### Minimum optical phonon frequency, transverse speed of sound and Young's modulus calculated for crystals that contain indium

This table records the calculated minimum optical phonon frequency, transverse speed of sound and Young's modulus for 15 crystals that contain indium. All calculations were done with CHGNet 0.3.0 in the chgnet package.

| crystal | min. optical phonon at Γ (cm⁻¹) | transverse speed of sound (km/s) | Young's modulus (GPa) |
|---|---|---|---|
| LuIn3 (Cu3Au type) | 33.3 | 0.791 | 16.1 |
| YIn3 (Cu3Au type) | 19.5 | 0.845 | 14.8 |
| InAs (wurtzite) | 22.9 | 0.988 | 14.7 |
| InPt3 (Cu3Au type) | 70.6 | 1.058 | 56.7 |
| MnIn2F4 (I4/mmm) | 27.5 | 1.366 | 25.0 |
| Mn2InBiO6 (R3) | 91.4 | 2.123 | 85.1 |
| NbVIn2O8 (P2) | 93.2 | 2.232 | 79.6 |
| In6MoO12 (R-3) | 19.6 | 2.397 | 105.2 |
| InFe2BiO6 (R3) | 100.2 | 2.434 | 111.1 |
| In2MoO6 (P4_2/mnm) | 42.9 | 2.625 | 113.3 |
| NbIn2SbO8 (P2) | 97.6 | 2.644 | 118.2 |
| InNi2AsO6 (R3) | 107.1 | 2.810 | 131.4 |
| MnIn2FeO6 (P-6m2) | 67.9 | 2.892 | 132.2 |
| InNi2PO6 (R3) | 116.9 | 2.946 | 141.2 |
| ScInO3 (R3c) | 113.5 | 3.149 | 144.3 |

The highest minimum optical phonon frequency in the table was found for InNi2PO6 (116.9 cm⁻¹), the lowest minimum optical phonon frequency for YIn3 (19.5 cm⁻¹). On the whole, the minimum optical phonon frequency was higher where the Young's modulus was higher, although the tendency was not strict. Comparing In2MoO6 with NbVIn2O8 went against the tendency: the Young's modulus of In2MoO6 was higher (113.3 GPa against 79.6 GPa), yet its minimum optical phonon frequency was lower (42.9 cm⁻¹ against 93.2 cm⁻¹). We compared the 10 crystals that contain oxygen with the rest: their mean minimum optical phonon frequency was 85.0 cm⁻¹, compared with 34.8 cm⁻¹ for the others.